Below you will find 9 point defects in crystals that contain sulfur with their change in volume per atom and distance to the site's neighbours, all of them computed with LDA in CP2K 2026.2.

\begin{tabular}{lrrrr}
\hline
crystal & crystal structure & defect & change in volume (\%) & mean distance to neighbours (Å) \\
\hline
MoS2 & P6\_3/mmc & 25\% Cu & -0.61 & 2.291 \\
MoSnS4 & P-6m2 & In-doped, cell of 24 atoms & 0.15 & 2.550 \\
Mo2TeSe2S & P3m1 & Br-doped, +1.5\% biaxial strain in the (0001) plane, cell of 24 atoms & -0.42 & 2.603 \\
Zn2GaCuS4 & I-42m & 25\% Br & 10.35 & 2.606 \\
CdS & wurtzite & 25\% As, −0.8\% biaxial strain in the (0001) plane & 3.16 & 2.620 \\
TiMoTe2S2 & P-6m2 & Br-doped, cell of 24 atoms & 2.33 & 2.637 \\
In3SbSe4S2 & Cm & 8.33\% As & -1.30 & 2.696 \\
BiSBr & Pnma & Cl-doped, cell of 24 atoms & -0.66 & 2.900 \\
Bi3Te2S & P-3m1 & Sn-doped, cell of 36 atoms & -0.36 & 3.089 \\
\hline
\end{tabular}

Of all the crystals here, Sn-doped Bi3Te2S has the largest distance to the site's neighbours (3.089 Å), while MoS2 with 25% Cu has the smallest (2.291 Å). Knowing the change in volume per atom of one of these crystals doesn't tell you much about its distance to the site's neighbours. The 4 crystals that contain molybdenum have a mean distance to the site's neighbours of 2.520 Å, the others one of 2.782 Å.